# Calculated minimum direct gap and volume per atom of crystals that contain fluorine

Calculations with PBEsol, carried out in CP2K 2026.2, give the minimum direct gap and volume per atom of the 16 crystals that contain fluorine listed below.

| crystal | minimum direct gap (eV) | volume per atom (Å³) |
|---|---|---|
| LaSF (P4/nmm) | 1.209 | 18.720 |
| Hg2SnF6 (P-31m) | 1.260 | 17.159 |
| NaTl2RhF6 (Fm-3m) | 1.628 | 15.343 |
| CdF2 (fluorite) | 3.308 | 13.162 |
| InF3 (R-3c) | 3.891 | 14.846 |
| BaCdF4 (R-3m) | 4.123 | 16.485 |
| KCdF3 (cubic perovskite) | 4.556 | 17.161 |
| Li2SnF6 (P-31m) | 4.709 | 11.036 |
| GaF3 (R-3c) | 4.759 | 11.627 |
| RbNaF2 (R-3m) | 5.596 | 17.099 |
| SrMgF4 (P4/mmm) | 5.775 | 13.080 |
| NaF (rock salt) | 6.048 | 12.655 |
| Li3Cl2F (I4/mmm) | 6.138 | 14.204 |
| CaLiF3 (cubic perovskite) | 6.745 | 10.237 |
| SrCa3F8 (Pm-3m) | 6.909 | 14.065 |
| LiF (rock salt) | 8.953 | 8.080 |

Of all the entries, LiF reaches the largest minimum direct gap and LaSF the smallest minimum direct gap, at 8.953 eV and 1.209 eV respectively. In most cases, a crystal with a larger minimum direct gap has a smaller volume per atom. An exception to the tendency is found in RbNaF2 and CdF2, where the minimum direct gap is larger for RbNaF2 (5.596 eV versus 3.308 eV) while the volume per atom of RbNaF2 is larger (17.099 Å³ versus 13.162 Å³). Likewise, Li3Cl2F has a larger minimum direct gap than Li2SnF6 (6.138 eV versus 4.709 eV), while its volume per atom is larger, with 14.204 Å³ for Li3Cl2F against 11.036 Å³ for Li2SnF6. A mean minimum direct gap of 6.636 eV is found for the 4 crystals that contain lithium, compared with 4.088 eV for the others.